For 8 films that contain manganese we calculated the density of states near the Fermi level and maximum atomic spin moment with PBE, using CP2K 2026.2, and collected the results in the table below. The structures used here are not relaxed with the same method. They were relaxed earlier with LDA.

```
crystal          crystal structure                    film  DOS within 0.2 eV of the Fermi level (states/eV per atom)  max. spin moment of an atom (μB)
MnZnS2(110)                      –  7 Å, Mn at the surface                                                      0.249                              4.48
MnZn2Ni(110)                P4/mmm                   7.4 Å                                                      0.656                              3.80
MnMoN2(11-20)             P6_3/mmc                   4.2 Å                                                      0.698                              2.13
MnCrGe2(110)               Heusler                   4.1 Å                                                      0.597                              2.92
MnZn3Sn2S6(110)                  –  7 Å, Sn at the surface                                                      0.146                              4.36
MnPt3(111)              Cu3Au type                   4.4 Å                                                      1.071                              4.30
MnAl2Ni(110)                P4/mmm                   5.9 Å                                                      0.689                              3.20
Mg2MnZn3S6(110)                  –  7 Å, Mg at the surface                                                      0.081                              4.54
```

MnPt3(111) has the highest density of states near the Fermi level in the table, at 1.071 states/eV per atom. The lowest density of states near the Fermi level belongs to Mg2MnZn3S6(110), at 0.081 states/eV per atom. Across the table, a larger maximum atomic spin moment tends to go with a lower density of states near the Fermi level. MnPt3(111) and MnCrGe2(110) go against this tendency. MnPt3(111) has the larger maximum atomic spin moment of the two (4.30 μB against 2.92 μB), yet its density of states near the Fermi level (1.071 states/eV per atom) is higher than that of MnCrGe2(110) (0.597 states/eV per atom). MnZn3Sn2S6(110) (4.36 μB) and MnPt3(111) (4.30 μB) are close in maximum atomic spin moment, but their densities of states near the Fermi level differ clearly, at 0.146 states/eV per atom and 1.071 states/eV per atom.